Band gaps of crystals that contain selenium

For 11 crystals that contain selenium, the table gives band gaps as calculated with PBE+D4 in VASP. The crystal structures come from an earlier relaxation with PBEsol. Mean atomic masses are taken from the formulas, not from the calculations.

```
crystal        structure  band gap (eV)  mean atomic mass (u)
MgSe            wurtzite          2.662                 51.64
ZnSe            wurtzite          1.406                 72.18
ZnSe         zinc blende          1.371                 72.18
Cd2SeS               R3m          0.742                 83.96
Cd4TeSe2S             Pm          0.470                 95.91
MgCd4Te2Se3          R3m          0.409                 96.61
MgCd3Se4            Cmmm          0.000                 84.68
GaAgSe2             Ama2          0.000                 83.88
Hg2TeSe           Pmc2_1          0.000                151.94
Te5Se7                P1          0.000                 99.23
ZnHgSe2           P6_3mc          0.000                105.98
```

As a rule, where the band gap is larger, the mean atomic mass is lower. Cd4TeSe2S and GaAgSe2 run against this: Cd4TeSe2S has the larger band gap (0.470 eV against 0.000 eV), yet its mean atomic mass is higher (95.91 u against 83.88 u). The tendency also fails for MgCd4Te2Se3 and MgCd3Se4: with 0.409 eV against 0.000 eV, MgCd4Te2Se3 has a larger band gap, while its mean atomic mass of 96.61 u is higher than MgCd3Se4's 84.68 u.